Minimum direct gaps of crystals that contain zinc: calculated values

For 8 crystals that contain zinc I computed the minimum direct gaps with LDA in GPAW. The table gives the results. The calculations start from structures previously relaxed with r2SCAN. Only the mean atomic mass is not a calculated quantity here, since it follows from the formula.

```
crystal    structure  minimum direct gap (eV)  mean atomic mass (u)
Zn4Te2SeS       P3m1                    0.168                 78.47
Zn2TeS            Cm                    0.383                 72.60
Zn2CdSe3        P3m1                    0.537                 80.01
ZnCdSe2           Cm                    0.562                 83.93
ZnCdSeS          R3m                    0.864                 72.21
Zn2CdSeS2     Cmc2_1                    1.256                 64.38
MgZn2CdS4         Cm                    1.740                 49.46
ZnGa2O4       spinel                    2.698                 38.40
```

Crystals with a larger minimum direct gap mostly have a lower mean atomic mass. ZnCdSe2 and Zn4Te2SeS go against this. ZnCdSe2 has the larger minimum direct gap of the two (0.562 eV against 0.168 eV), but its mean atomic mass of 83.93 u is higher than the 78.47 u of Zn4Te2SeS. Of all entries, ZnGa2O4 shows the largest minimum direct gap, at 2.698 eV, while the smallest minimum direct gap belongs to Zn4Te2SeS, at 0.168 eV.

Calculations of this kind leave open whether all of these crystals can be made. Some have only been proposed on paper.